Calculated band gap and mean nearest-neighbour distance for films with (001) faces

The values of band gap and mean nearest-neighbour distance shown here for 11 films with (001) faces were obtained from calculations with r2SCAN+D3(BJ)-ATM, run in the unnamed plane-wave code.

| crystal | crystal structure | film | band gap (eV) | mean nearest-neighbour distance (Å) |
|---|---|---|---|---|
| BeAu(001) | P2_13 | 4.7 Å | 0.00 | 2.32 |
| HfN(001) | rock salt | 9.1 Å | 0.00 | 2.18 |
| RuSi(001) | P2_13 | 16.6 Å | 0.00 | 2.38 |
| HfTiN2(001) | Pmmn | 10.5 Å | 0.00 | 2.16 |
| Mg4VO5(001) | I4/m | 8.5 Å | 0.44 | 2.08 |
| YSc2N3(001) | Cmcm | 4.7 Å | 1.04 | 2.14 |
| Zr5Si5S4O16(001) | – | 13 Å, S at the surface | 1.68 | 1.79 |
| NbGaO4(001) | P2/c | 9.9 Å | 3.06 | 1.88 |
| LaScO3(001) | Pnma | 5.6 Å | 3.94 | 2.09 |
| ThGeO4(001) | I4_1/a | 8.6 Å | 4.53 | 1.86 |
| Li2TiF6(001) | P4_2/mnm | 18.1 Å | 5.14 | 1.89 |

As a rule, though not without exceptions, the band gap is smaller for crystals whose mean nearest-neighbour distance is larger. The tendency does not hold for Li2TiF6(001) and Zr5Si5S4O16(001). Although the mean nearest-neighbour distance of Li2TiF6(001) is larger (1.89 Å compared with 1.79 Å), its band gap of 5.14 eV is larger than the 1.68 eV of Zr5Si5S4O16(001). The mean nearest-neighbour distance ranges from 1.79 Å for Zr5Si5S4O16(001) to 2.38 Å for RuSi(001). Although the mean nearest-neighbour distance of Mg4VO5(001) (2.08 Å) is close to that of LaScO3(001) (2.09 Å), the two differ noticeably in band gap, with 0.44 eV against 3.94 eV.